**Crystals of three elements, volume per atom, density and formation energy**

I calculated the volume per atom, density and formation energy of 7 crystals of three elements with PET-OMat-S+D3(BJ), using UPET, and collected the results in the table below.

```json
[
  {"crystal": "Na3PS4 (P-42_1c)", "volume per atom (Å³)": 20.204, "density (g/cm³)": 2.34, "formation energy (eV/atom)": -1.03},
  {"crystal": "ScGaN2 (P3m1)", "volume per atom (Å³)": 12.924, "density (g/cm³)": 4.58, "formation energy (eV/atom)": -1.14},
  {"crystal": "Ga3AlAs4 (Pc)", "volume per atom (Å³)": 22.906, "density (g/cm³)": 4.86, "formation energy (eV/atom)": -0.32},
  {"crystal": "InAgBr4 (P2_1/c)", "volume per atom (Å³)": 28.787, "density (g/cm³)": 5.21, "formation energy (eV/atom)": -0.88},
  {"crystal": "Ga3InN4 (P3m1)", "volume per atom (Å³)": 12.531, "density (g/cm³)": 6.29, "formation energy (eV/atom)": -0.42},
  {"crystal": "HgZnTe2 (P3m1)", "volume per atom (Å³)": 31.608, "density (g/cm³)": 6.84, "formation energy (eV/atom)": -0.21},
  {"crystal": "BiSbTe3 (C2/m)", "volume per atom (Å³)": 33.036, "density (g/cm³)": 7.17, "formation energy (eV/atom)": -0.17}
]
```

In this table BiSbTe3 reaches the highest density, 7.17 g/cm³, while Na3PS4 has the lowest density, 2.34 g/cm³. Most crystals with a higher formation energy also come out with a higher density. Against this tendency, the density of Na3PS4 (2.34 g/cm³) is lower than that of ScGaN2 (4.58 g/cm³), although Na3PS4 has a higher formation energy (−1.03 eV/atom against −1.14 eV/atom).